Table: change in volume per atom and distance to the site's neighbours of point defects in crystals that contain sulfur

The table below lists the change in volume per atom and distance to the site's neighbours of 9 point defects in crystals that contain sulfur, all calculated with PET-OMat-S in UPET.

```
crystal     crystal structure                                            defect  change in volume (%)  mean distance to neighbours (Å)
ZnAg2SnS4               I-42m                         V-doped, cell of 32 atoms                 -2.09                           2.2336
CdSO4                  Pmn2_1                        Li-doped, cell of 24 atoms                 -1.35                           2.2639
Cd4SeS3                  P3m1                                          6.25% In                  0.52                           2.5513
CdHgS2                   P3m1                        As-doped, cell of 36 atoms                  0.86                           2.5759
AlAgS2                  I-42d                        Sb-doped, cell of 32 atoms                  2.48                           2.6528
MgCdSeS                  Pmm2                        Te-doped, cell of 32 atoms                  1.44                           2.7803
Mg2Zn3S5                  R3m                                            20% Br                  9.12                           2.8137
La2SO2                  P-3m1  16.7% As, +3% biaxial strain in the (0001) plane                  0.99                           3.0932
SnPb4Te2S3               Fmm2                        Br-doped, cell of 30 atoms                  2.57                           3.2793
```

At the top of the range for distance to the site's neighbours stood Br-doped SnPb4Te2S3 with 3.2793 Å, and at the bottom stood V-doped ZnAg2SnS4 with 2.2336 Å. A larger change in volume per atom tended to go with a larger distance to the site's neighbours in this table. One case ran the other way: Sb-doped AlAgS2, with the larger change in volume per atom (2.48 % against 0.99 % for La2SO2 with 16.7% As), had a distance to the site's neighbours of 2.6528 Å, smaller than the 3.0932 Å of La2SO2 with 16.7% As.